### Calculated density and volume per atom of elemental crystals

For each of 13 elemental crystals, we calculated the density and volume per atom with rSCAN, using VASP, and the results are collected in the table below.

```json
[
  {"crystal": "Au (bcc)", "density (g/cm³)": 18.5, "volume per atom (Å³)": 17.636},
  {"crystal": "Pd (hcp)", "density (g/cm³)": 11.8, "volume per atom (Å³)": 14.998},
  {"crystal": "Pb (fcc)", "density (g/cm³)": 11.1, "volume per atom (Å³)": 31.069},
  {"crystal": "Bi (R-3m)", "density (g/cm³)": 9.4, "volume per atom (Å³)": 36.891},
  {"crystal": "Fe (fcc)", "density (g/cm³)": 9.4, "volume per atom (Å³)": 9.900},
  {"crystal": "Ac (fcc)", "density (g/cm³)": 8.1, "volume per atom (Å³)": 46.284},
  {"crystal": "In (I-43d)", "density (g/cm³)": 7.2, "volume per atom (Å³)": 26.578},
  {"crystal": "Sn (I-43d)", "density (g/cm³)": 7.1, "volume per atom (Å³)": 27.757},
  {"crystal": "Zn (I-43d)", "density (g/cm³)": 7.1, "volume per atom (Å³)": 15.307},
  {"crystal": "Te (P3_121)", "density (g/cm³)": 5.9, "volume per atom (Å³)": 36.206},
  {"crystal": "Ti (hcp)", "density (g/cm³)": 4.6, "volume per atom (Å³)": 17.197},
  {"crystal": "Al (P6_3/mmc)", "density (g/cm³)": 2.8, "volume per atom (Å³)": 15.971},
  {"crystal": "Al (bcc)", "density (g/cm³)": 2.8, "volume per atom (Å³)": 16.238}
]
```

We looked for a connection between density and volume per atom in these data but found none that is clear. To obtain a density, we divide the mean atomic mass by the volume per atom. For a mass in u and a volume in Å³, a factor of 1.6605 converts the result to g/cm³.